Below, the table shows the maximum atomic spin moment and density of states near the Fermi level of 13 crystals that contain iron, as we calculate them with vdW-DF-C09 in SIESTA 5.4.2. The calculations use crystal structures that we relax beforehand with PBEsol.

| crystal | structure | max. spin moment of an atom (μB) | DOS within 0.2 eV of the Fermi level (states/eV per atom) |
|---|---|---|---|
| InFe2O4 | R-3m | 3.8 | 0.536 |
| NaLaTaFeO6 | F-43m | 3.7 | 0.294 |
| FeRuBi2O6 | R3 | 3.6 | 0.632 |
| FeNi3 | Cu3Au type | 2.8 | 0.745 |
| Fe4Ni | I4/mmm | 2.6 | 1.219 |
| MnFe2Ni5 | Cmmm | 2.6 | 0.943 |
| Fe3CoNi2 | P3m1 | 2.6 | 0.873 |
| Fe4CoNi | Pm | 2.5 | 0.928 |
| ScFeO3 | R3m | 2.3 | 0.525 |
| ScFe2 | cubic Laves | 1.5 | 0.711 |
| FeGe | P6/mmm | 1.3 | 0.770 |
| FeNiB2 | Amm2 | 0.9 | 0.466 |
| Ti2MnFe | P4/mmm | 0.6 | 0.667 |

In this table, the maximum atomic spin moment and the density of states near the Fermi level show no clear relation. The highest density of states near the Fermi level we find is that of Fe4Ni, 1.219 states/eV per atom, and the lowest density of states near the Fermi level is that of NaLaTaFeO6, 0.294 states/eV per atom. If we split the table, the 4 crystals that contain oxygen reach a mean density of states near the Fermi level of 0.497 states/eV per atom, and the rest reach 0.814 states/eV per atom.